This table covers 10 films that contain selenium. The columns give ionisation energy, surface energy and minimum direct gap, calculated with r2SCAN in the unnamed plane-wave code.

```json
[
  {"crystal": "BeSe(110)", "crystal structure": "zinc blende", "film": "14.6 Å", "ionisation energy (eV)": 6.220, "surface energy (J/m²)": 0.6, "minimum direct gap (eV)": 3.4},
  {"crystal": "ScInSe2(11-20)", "crystal structure": "R3m", "film": "5.7 Å", "ionisation energy (eV)": 4.956, "surface energy (J/m²)": 0.6, "minimum direct gap (eV)": 1.3},
  {"crystal": "Mg2ZnSe2S(100)", "crystal structure": "Cmc2_1", "film": "18.5 Å", "ionisation energy (eV)": 6.305, "surface energy (J/m²)": 0.5, "minimum direct gap (eV)": 3.2},
  {"crystal": "Cd5Se4S(100)", "crystal structure": "Imm2", "film": "8.7 Å", "ionisation energy (eV)": 6.046, "surface energy (J/m²)": 0.4, "minimum direct gap (eV)": 1.8},
  {"crystal": "Sc2GeTe3Se(010)", "crystal structure": "Imm2", "film": "8.7 Å", "ionisation energy (eV)": 4.609, "surface energy (J/m²)": 0.3, "minimum direct gap (eV)": 0.8},
  {"crystal": "Cd3Hg2Se2S3(11-20)", "crystal structure": "R3m", "film": "8.6 Å", "ionisation energy (eV)": 5.901, "surface energy (J/m²)": 0.3, "minimum direct gap (eV)": 1.4},
  {"crystal": "Zn2BeSe2S(11-20)", "crystal structure": "P3m1", "film": "7.6 Å", "ionisation energy (eV)": 6.148, "surface energy (J/m²)": 0.3, "minimum direct gap (eV)": 3.0},
  {"crystal": "Zn3Hg2Se5(100)", "crystal structure": "Imm2", "film": "8.2 Å", "ionisation energy (eV)": 5.818, "surface energy (J/m²)": 0.3, "minimum direct gap (eV)": 1.6},
  {"crystal": "Ag3PSe4(100)", "crystal structure": "Pmn2_1", "film": "7.8 Å", "ionisation energy (eV)": 5.654, "surface energy (J/m²)": 0.3, "minimum direct gap (eV)": 1.8},
  {"crystal": "Pb5Te3Se2(11-20)", "crystal structure": "R-3m", "film": "4.5 Å", "ionisation energy (eV)": 4.897, "surface energy (J/m²)": 0.2, "minimum direct gap (eV)": 1.6}
]
```

Sorted by ionisation energy, the crystals show a mostly rising minimum direct gap. A crystal with a higher ionisation energy usually has a larger minimum direct gap. Cd3Hg2Se2S3(11-20) does not follow this. Its ionisation energy is higher than that of Ag3PSe4(100), 5.901 eV against 5.654 eV. Yet its minimum direct gap is smaller: 1.4 eV against 1.8 eV. The crystals that contain sulfur number 4. Their ionisation energy is 6.100 eV on average, against 5.359 eV for the others.